# Crystals that contain silicon: mean nearest-neighbour distance and band gap

For 10 crystals that contain silicon, mean nearest-neighbour distance and band gap were calculated with HSE06, using the unnamed code. The table gives the results.

```
crystal	structure	mean nearest-neighbour distance (Å)	band gap (eV)
Si5Ge6Pb	P3m1	2.43	0.0
TiSi2	Cmcm	2.49	0.0
TiTaSi4	P2/c	2.53	0.0
SiO2	C222_1	1.61	7.4
SiC	P6_3mc	1.88	3.1
GeSiC2	Cm	1.90	3.0
SiC	zinc blende	1.88	2.2
SiPbO4	F-43m	1.67	3.0
CoSi2	fluorite	2.29	0.0
HfNi2Si2	I4/mmm	2.37	0.0
```

2.53 Å for TiTaSi4 is the largest mean nearest-neighbour distance listed. The smallest is 1.61 Å, for SiO2. Mostly, the mean nearest-neighbour distance is smaller in crystals whose band gap is larger. Against the trend, SiC (P6_3mc) has a larger band gap than SiPbO4, 3.1 eV against 3.0 eV, and a mean nearest-neighbour distance that is larger, 1.88 Å against 1.67 Å.